Each row holds one of 15 crystals that contain carbon, with its mean nearest-neighbour distance and density of states near the Fermi level as calculated by PBE+D3(BJ) in VASP 6.6.1.

| crystal | structure | mean nearest-neighbour distance (Å) | DOS within 0.2 eV of the Fermi level (states/eV per atom) |
|---|---|---|---|
| V2CO2 | I-4m2 | 1.817 | 0.76 |
| NbPC2 | P6_3mc | 1.854 | 0.72 |
| WTeC | Cmc2_1 | 2.229 | 0.50 |
| Nb4C3 | R-3m | 2.181 | 0.39 |
| WSeC | Pmn2_1 | 2.037 | 0.36 |
| Sc4CCl4O | P2/m | 2.383 | 0.31 |
| LaYC2I2 | Cm | 2.301 | 0.30 |
| Nb2CS2 | R-3m | 2.327 | 0.29 |
| Ta4C3 | R-3m | 2.186 | 0.29 |
| Si5C3 | R3m | 1.880 | 0.29 |
| YCI | C2/m | 2.246 | 0.28 |
| YCBr | C2/m | 2.174 | 0.27 |
| Ta2CS2 | R-3m | 2.327 | 0.26 |
| TaPC2 | P3m1 | 1.948 | 0.26 |
| Al4SnC2 | R3m | 2.142 | 0.22 |

Sc4CCl4O has the largest mean nearest-neighbour distance in the table, at 2.383 Å, and V2CO2 has the smallest, at 1.817 Å. Across these crystals, the density of states near the Fermi level and the mean nearest-neighbour distance do not relate in any obvious pattern.